# Computed net spin moment per atom and density of states near the Fermi level for a set of films that contain boron

Listed in the table are the net spin moment per atom and density of states near the Fermi level of 7 films that contain boron, computed with r2SCAN using the VASP 6.6.1 code. Keep in mind that a different method, PBEsol, was used to relax the crystal structures before these calculations were done.

| crystal | crystal structure | film | net moment per atom (μB) | DOS within 0.2 eV of the Fermi level (states/eV per atom) |
|---|---|---|---|---|
| Mn2B(100) | I4/mcm | 5.0 Å | 1.7 | 0.47 |
| FeNiB(110) | Fmmm | 5.3 Å | 0.9 | 0.57 |
| FeNiB2(010) | Pmc2_1 | 3.9 Å | 0.5 | 0.41 |
| FeB4(001) | Pnnm | 6.0 Å | 0.1 | 0.19 |
| MnB(001) | Pnma | 8.1 Å | 1.1 | 0.50 |
| AlFe2B2(100) | Cmmm | 4.3 Å | 0.8 | 0.49 |
| Cr3W2B10(11-20) | – | 7 Å, W at the surface | 0.4 | 0.36 |

At one end of the range is FeNiB(110), whose density of states near the Fermi level is highest in the table at 0.57 states/eV per atom, and at the other end is FeB4(001), whose density of states near the Fermi level is lowest, at 0.19 states/eV per atom. A larger net spin moment per atom and a higher density of states near the Fermi level tend to go together in these crystals, even if not every crystal fits the pattern. Mn2B(100) and FeNiB(110) are an example that does not fit. Although the net spin moment per atom of Mn2B(100) is larger (1.7 μB, versus 0.9 μB for FeNiB(110)), its density of states near the Fermi level is lower (0.47 states/eV per atom, versus 0.57 states/eV per atom).